Properties of crystals of four elements: longitudinal speed of sound and shear modulus

Listed here are 8 crystals of four elements with their longitudinal speed of sound and shear modulus. The values were calculated with PET-OMat-S, using UPET.

| crystal | longitudinal speed of sound (km/s) | shear modulus (GPa) |
|---|---|---|
| Li2AlGaSe4 (Pc) | 4.062 | 19 |
| Zn3Cd2HgS6 (P1) | 4.288 | 23 |
| MnInNiCu (P4/mmm) | 4.285 | 28 |
| Ta2NbVSi2 (P3m1) | 4.747 | 36 |
| AlGa3In2P6 (Pm) | 5.564 | 40 |
| Si8Ge2SnC (Cm) | 6.599 | 51 |
| MnFeNi4Pt2 (I4/mmm) | 4.946 | 95 |
| TiTaCN (Pmm2) | 6.569 | 134 |

There is a general tendency for the longitudinal speed of sound to be higher in crystals with a higher shear modulus. One exception is MnInNiCu: its shear modulus of 28 GPa is higher than the 23 GPa of Zn3Cd2HgS6, but its longitudinal speed of sound, 4.285 km/s, is lower than that of Zn3Cd2HgS6, 4.288 km/s.